Computed ionisation energy, band gap and electron affinity for films that contain indium

For 9 films that contain indium, the ionisation energy, band gap and electron affinity given in the table were obtained from WC calculations performed with SIESTA 5.4.2. All calculations were carried out on structures that had been relaxed beforehand using PBEsol.

```json
[
  {"crystal": "Ga3InC3(11-20)", "crystal structure": "P-6m2", "film": "3.4 Å", "ionisation energy (eV)": 4.524, "band gap (eV)": 0.52, "electron affinity (eV)": 4.004},
  {"crystal": "InAs(10-10)", "crystal structure": "wurtzite", "film": "14.9 Å", "ionisation energy (eV)": 4.839, "band gap (eV)": 0.49, "electron affinity (eV)": 4.345},
  {"crystal": "AlInO3(100)", "crystal structure": "C2/m", "film": "12.6 Å", "ionisation energy (eV)": 6.751, "band gap (eV)": 2.47, "electron affinity (eV)": 4.284},
  {"crystal": "GaIn4As5(11-20)", "crystal structure": "R3m", "film": "4.2 Å", "ionisation energy (eV)": 5.136, "band gap (eV)": 1.63, "electron affinity (eV)": 3.507},
  {"crystal": "In2PN(110)", "crystal structure": "Pmc2_1", "film": "10.0 Å", "ionisation energy (eV)": 5.113, "band gap (eV)": 0.75, "electron affinity (eV)": 4.364},
  {"crystal": "In2AsN(110)", "crystal structure": "–", "film": "9 Å, N at the surface", "ionisation energy (eV)": 4.790, "band gap (eV)": 0.21, "electron affinity (eV)": 4.581},
  {"crystal": "Ga2InN3(100)", "crystal structure": "Cmc2_1", "film": "9.9 Å", "ionisation energy (eV)": 6.053, "band gap (eV)": 1.34, "electron affinity (eV)": 4.715},
  {"crystal": "InTe(101)", "crystal structure": "I4/mcm", "film": "5.4 Å", "ionisation energy (eV)": 4.591, "band gap (eV)": 0.56, "electron affinity (eV)": 4.035},
  {"crystal": "GaIn2SbAs2(11-20)", "crystal structure": "P3m1", "film": "6.5 Å", "ionisation energy (eV)": 4.843, "band gap (eV)": 0.36, "electron affinity (eV)": 4.484}
]
```

In general, a larger band gap goes along with a higher ionisation energy in this set. For InTe(101) and GaIn2SbAs2(11-20) the tendency does not hold. With 0.56 eV, the band gap of InTe(101) is larger than the 0.36 eV of GaIn2SbAs2(11-20), yet its ionisation energy, 4.591 eV, is lower than 4.843 eV. The band gap is largest for AlInO3(100) (2.47 eV) and smallest for In2AsN(110) (0.21 eV).